This table gives band gap and mean nearest-neighbour distance for 9 crystals that contain antimony. Calculations done in the unnamed code at the PBE+D3(BJ) level. Mean atomic mass was taken from the chemical formula. No calculation involved.

| crystal | structure | mean atomic mass (u) | band gap (eV) | mean nearest-neighbour distance (Å) |
|---|---|---|---|---|
| B4SbN3 | Pmm2 | 25.88 | 0.00 | 1.49 |
| Al4SbN3 | P3m1 | 33.96 | 0.00 | 2.07 |
| AlB5Sb6 | Amm2 | 67.63 | 0.00 | 2.18 |
| Sb2S3 | C2/m | 67.94 | 0.79 | 2.51 |
| Sb2Br3Cl3 | Pm | 73.70 | 2.90 | 2.75 |
| Ga2CdSb2 | Cmmm | 99.08 | 0.00 | 2.90 |
| Sb4Te3Se3 | C2/m | 110.68 | 0.00 | 2.88 |
| GaSbTe3 | C2/m | 114.86 | 0.00 | 2.81 |
| Bi2Sb2Te5S | Pm | 133.15 | 0.27 | 2.94 |

Sorting by mean nearest-neighbour distance roughly sorts by mean atomic mass too. A larger mean nearest-neighbour distance mostly goes with a higher mean atomic mass. Compare Ga2CdSb2 and GaSbTe3. Ga2CdSb2 has the larger mean nearest-neighbour distance, 2.90 Å against 2.81 Å. But its mean atomic mass is lower, 99.08 u against 114.86 u. For mean nearest-neighbour distance, Bi2Sb2Te5S is at the top with 2.94 Å and B4SbN3 at the bottom with 1.49 Å.